**Table of density of states near the Fermi level and density for crystals of three elements**

The table lists the density of states near the Fermi level and density of 13 crystals of three elements, calculated with LDA in SIESTA.

```
crystal            DOS within 0.2 eV of the Fermi level (states/eV per atom)  density (g/cm³)
VAu4O4 (I-42m)                                                          0.35             11.5
PdIrSi2 (P2_1/m)                                                        0.26             10.4
Pt3TeSe5 (P3m1)                                                         0.31             10.0
CoPdGe2 (Pmn2_1)                                                        0.38              9.2
TaPtSe4 (C2/m)                                                          0.56              8.9
TaBiTe4 (P2/m)                                                          0.31              8.4
Al3Rh2Ru (P4/mmm)                                                       0.26              8.3
Nb2CN (C2/m)                                                            0.35              8.2
Sr2MoO4 (I4/mmm)                                                        0.35              5.9
In5Sb4As (R3m)                                                          0.05              5.8
CaFeO2 (P4/mmm)                                                         0.43              4.9
Si2GeC2 (R3m)                                                           0.21              4.1
Sc3AlN (Pm-3m)                                                          0.44              3.6
```

In this set of crystals, the density does not follow the density of states near the Fermi level in any clear way. The highest density in the table is found for VAu4O4, with 11.5 g/cm³. The lowest density is that of Sc3AlN, with 3.6 g/cm³.